# Table of electron affinity, minimum direct gap and ionisation energy for films that contain gallium

For 17 films that contain gallium, electron affinity, minimum direct gap and ionisation energy were computed using LDA in CP2K 2026.2, and the results are collected below. The crystal structures were relaxed beforehand with PBE.

| crystal | crystal structure | film | electron affinity (eV) | minimum direct gap (eV) | ionisation energy (eV) |
|---|---|---|---|---|---|
| GaAs(110) | zinc blende | 14.2 Å | 4.3 | 0.61 | 4.95 |
| Al2Ga3As5(100) | Imm2 | 4.1 Å | 3.8 | 1.71 | 5.47 |
| AlGaS3(001) | C2/m | 20.6 Å | 5.3 | 1.42 | 6.52 |
| Al2GaAs2N(100) | Imm2 | 7.6 Å | 4.0 | 1.29 | 5.29 |
| GaInAs2(010) | Cm | 8.4 Å | 4.2 | 0.85 | 5.02 |
| Al2Ga3Sb5(11-20) | R3m | 4.4 Å | 4.0 | 1.32 | 5.13 |
| Ga2In3As5(100) | I-4m2 | 8.5 Å | 4.2 | 0.71 | 4.94 |
| GaN(10-10) | wurtzite | 5.6 Å | 4.3 | 1.96 | 6.08 |
| Al2GaIn2Sb5(100) | Imm2 | 6.8 Å | 4.7 | 0.47 | 4.96 |
| Al4GaSb2As3(11-20) | R3m | 8.4 Å | 4.2 | 1.25 | 5.14 |
| Al3Ga2As5(11-20) | R3m | 6.1 Å | 5.0 | 0.44 | 5.29 |
| Ga5AsP4(100) | Imm2 | 7.9 Å | 4.2 | 1.15 | 5.39 |
| Ga5As3P2(11-20) | R3m | 8.0 Å | 4.1 | 1.32 | 5.20 |
| Al4GaAsP4(010) | Cm | 7.9 Å | 4.4 | 1.46 | 5.71 |
| Ga3As2P(010) | Imm2 | 12.0 Å | 4.1 | 1.00 | 5.04 |
| GaAlAs2(100) | C2 | 14.2 Å | 4.3 | 0.87 | 5.17 |
| GaAlN2(11-20) | P3m1 | 6.3 Å | 4.0 | 2.15 | 6.14 |

Of all entries, AlGaS3(001) has the highest ionisation energy (6.52 eV) and Ga2In3As5(100) the lowest (4.94 eV). Crystals with a higher ionisation energy mostly have a larger minimum direct gap as well, though not in every case.

Al3Ga2As5(11-20) and Ga3As2P(010) go against this: Al3Ga2As5(11-20) has the higher ionisation energy (5.29 eV against 5.04 eV), yet its minimum direct gap is smaller, 0.44 eV against 1.00 eV. Compare Ga5AsP4(100) with Al2Ga3Sb5(11-20) as well. The ionisation energy of Ga5AsP4(100) is higher (5.39 eV vs 5.13 eV), while the minimum direct gap of Ga5AsP4(100) is smaller (1.15 eV vs 1.32 eV). Mean ionisation energy: 5.84 eV for the 3 crystals that contain nitrogen, 5.28 eV for all others.